This table collects calculated band gap and effective electron mass for 10 crystals of four elements, obtained with LDA in GPAW.

```
crystal      structure  band gap (eV)  electron mass (mₑ)
CaHfO2F2           R3m            5.4               3.868
Sc2TaNbO8          P-1            3.8               2.091
Pb3AsPO8           R3m            3.0               0.575
Cs2GePbI6       Pmc2_1            2.0               0.492
Mg4Si3GeN8          P1            3.9               0.354
YAl2GaN4          P3m1            2.0               0.247
SrAlSiH           P3m1            0.4               0.240
RbKPb2Cl6       P4/mmm            1.4               0.217
Mg4Te2SeS           Pm            1.8               0.199
Mg3Cd4HgTe8         Pm            0.8               0.083
```

Of all entries, CaHfO2F2 has the largest effective electron mass, 3.868 mₑ, and Mg3Cd4HgTe8 the smallest, 0.083 mₑ. Where the band gap is larger, the effective electron mass is usually larger too. Against this tendency, Mg4Si3GeN8 combines a larger band gap than Pb3AsPO8 (3.9 eV against 3.0 eV) with an effective electron mass that is smaller (0.354 mₑ against 0.575 mₑ). Likewise, Mg4Te2SeS has a larger band gap than SrAlSiH, with 1.8 eV against 0.4 eV, and yet the effective electron mass of Mg4Te2SeS, at 0.199 mₑ, is smaller than the value of 0.240 mₑ for SrAlSiH. The mean effective electron mass is 2.178 mₑ among the 3 crystals that contain oxygen and 0.262 mₑ among the others.